MACE was used with MACE-MPA-0 to calculate the distance to the site's neighbours and change in volume per atom of the 7 point defects in crystals that contain sodium tabulated below.

```
crystal     crystal structure                                                                 defect  mean distance to neighbours (Å)  change in volume (%)
Na2IrO3                  C2/m                                                               16.7% Al                            1.983                  -1.8
Na2TaNbO6                  R3                                             Mg-doped, cell of 30 atoms                            2.205                  -1.6
KNaLi2Se2                P4mm                         12.5% P, +1% biaxial strain in the (001) plane                            2.613                  -0.2
Na2CuP                   Cmcm                                             Se-doped, cell of 32 atoms                            2.405                   0.0
Na2Pt                    Cmcm  Au-doped, +1.5% biaxial strain in the (10-10) plane, cell of 24 atoms                            3.189                   1.0
Na2MnCoAs2              P-4m2                                             Ga-doped, cell of 24 atoms                            2.430                   1.2
Ba2NaLiAs2              P-62m                                             Sb-doped, cell of 36 atoms                            3.408                   1.6
```

On the whole, change in volume per atom and distance to the site's neighbours rise together: where the change in volume per atom is larger, the distance to the site's neighbours tends to be larger as well. One counter-example is Se-doped Na2CuP, whose change in volume per atom of 0.0 % is larger than the -0.2 % of KNaLi2Se2 with 12.5% P. Even so, its distance to the site's neighbours is smaller, at 2.405 Å compared with 2.613 Å. Of the crystals listed, Na2IrO3 with 16.7% Al has the smallest distance to the site's neighbours (1.983 Å) and Sb-doped Ba2NaLiAs2 the largest (3.408 Å).